For each of 10 crystals that contain cadmium, the table shows the volume per atom and minimum optical phonon frequency. These are calculated values (PBE, SIESTA).

| crystal | structure | volume per atom (Å³) | min. optical phonon at Γ (cm⁻¹) |
|---|---|---|---|
| TiCdCu2S4 | I-42m | 20.598 | 60.2 |
| MgCdSe2 | R3m | 28.726 | 46.7 |
| SrCdF4 | R-3m | 15.359 | 83.5 |
| CdGeN2 | P3m1 | 14.276 | 86.4 |
| Li2CdPd | Heusler | 15.192 | 100.1 |
| Cd2HgSe3 | I-4m2 | 29.592 | 23.3 |
| Cd2TeSe | P3m1 | 33.132 | 31.7 |
| BaCd3S4 | Pm-3m | 24.623 | -62.0 |
| InCd2P | Cmcm | 25.157 | 19.9 |
| Li2CdSn | Heusler | 18.808 | 85.4 |

On the whole, the volume per atom drops as the minimum optical phonon frequency rises, though not in every case. Cd2TeSe and BaCd3S4 go against this. Cd2TeSe has the higher minimum optical phonon frequency (31.7 cm⁻¹ against -62.0 cm⁻¹), yet its volume per atom is larger (33.132 Å³ against 24.623 Å³). Of all entries, Li2CdPd has the highest minimum optical phonon frequency (100.1 cm⁻¹) and BaCd3S4 the lowest minimum optical phonon frequency (-62.0 cm⁻¹). A negative frequency in this table stands for an imaginary one. It means the structure is not stable in this form.